Calculated values of the density, formation energy and volume per atom are presented for 10 crystals of three elements. The calculations were carried out with the unnamed code at the r2SCAN level. Values of the mean atomic mass are derived from the formula rather than from the calculations.

| crystal | mean atomic mass (u) | density (g/cm³) | formation energy (eV/atom) | volume per atom (Å³) |
|---|---|---|---|---|
| ZnHg3Se4 (Cm) | 122.9 | 7.4 | −0.3807 | 27.692 |
| FeNi4Pt3 (I4/mmm) | 109.5 | 14.3 | −0.1718 | 12.743 |
| ZrRuSi (P2_1/m) | 73.5 | 7.6 | −0.9375 | 16.093 |
| GaCu6Sn (P-6m2) | 71.2 | 9.0 | −0.0165 | 13.122 |
| BePbS2 (I4/mcm) | 70.1 | 6.0 | −0.7062 | 19.324 |
| TaZn2N3 (C2/m) | 59.0 | 9.4 | −0.4924 | 10.451 |
| Y3InN4 (R-3m) | 54.7 | 6.4 | −1.4673 | 14.118 |
| TiMoN (I-4m2) | 52.6 | 7.4 | −0.9059 | 11.882 |
| HfNb3O8 (Immm) | 48.8 | 6.7 | −2.9503 | 12.012 |
| V4N3O (Pm-3m) | 32.7 | 6.2 | −1.2852 | 8.703 |

In broad terms, the volume per atom tends to be larger where the mean atomic mass is higher. One exception is FeNi4Pt3 relative to BePbS2. The mean atomic mass is 109.5 u for FeNi4Pt3 and 70.1 u for BePbS2, but the volume per atom of FeNi4Pt3, 12.743 Å³, is smaller than the 19.324 Å³ of BePbS2. Likewise, TaZn2N3 exceeds HfNb3O8 in mean atomic mass, with a higher value of 59.0 u against 48.8 u, whilst its volume per atom of 10.451 Å³ is smaller than the 12.012 Å³ obtained for HfNb3O8. Values of the volume per atom range from 8.703 Å³ for V4N3O to 27.692 Å³ for ZnHg3Se4. Averaged over the 4 crystals that contain nitrogen, the volume per atom is 11.288 Å³. For the other crystals the mean is 16.831 Å³.